**Computed outward shift of the neighbours and gap between filled and empty levels for a set of point defects in crystals that contain carbon**

Calculations with PBEsol in VASP 6.6.1 gave the outward shift of the neighbours and gap between filled and empty levels of the 11 point defects in crystals that contain carbon shown below.

| crystal | crystal structure | defect | mean outward shift of neighbours (Å) | gap between filled and empty levels (eV) |
|---|---|---|---|---|
| Si5SnC6 | P3m1 | Si vacancy (site 4 of 5), cell of 47 atoms | 0.24 | 0.00 |
| Si7Sn2C | Cm | Sn vacancy (site 2 of 2), cell of 29 atoms | −0.62 | 0.00 |
| Mg3TeC | Pm-3m | Te vacancy, cell of 39 atoms | −0.05 | 0.00 |
| SiSnC2 | P3m1 | C-on-Si antisite (site 3 of 3), cell of 36 atoms | −0.23 | 0.58 |
| VInC2 | R3m | V vacancy, cell of 27 atoms | 0.97 | 0.00 |
| SiSnC | P3m1 | Sn-on-Si antisite (3-fold site), cell of 24 atoms | 0.12 | 0.00 |
| GeSiC2 | P3m1 | Si-on-Ge antisite (site 1 of 2), −1% biaxial strain in the (0001) plane, cell of 32 atoms | −0.06 | 1.57 |
| SiC | P3m1 | Si vacancy (site 1 of 5), cell of 39 atoms | 0.26 | 0.36 |
| Si3C3N8 | Pm | Si-on-C antisite (site 1 of 3), cell of 42 atoms | 0.19 | 2.28 |
| Si4SnC5 | P3m1 | Si vacancy (site 2 of 4), cell of 39 atoms | 0.26 | 0.02 |
| SiC3 | R3m | C-on-Si antisite, −0.75% biaxial strain in the (0001) plane, cell of 28 atoms | −0.19 | 1.49 |

Knowing the gap between filled and empty levels of a crystal in this table says little about its outward shift of the neighbours. The largest outward shift of the neighbours in the table belongs to the V vacancy in VInC2 (0.97 Å), the smallest to the Sn vacancy in Si7Sn2C (−0.62 Å).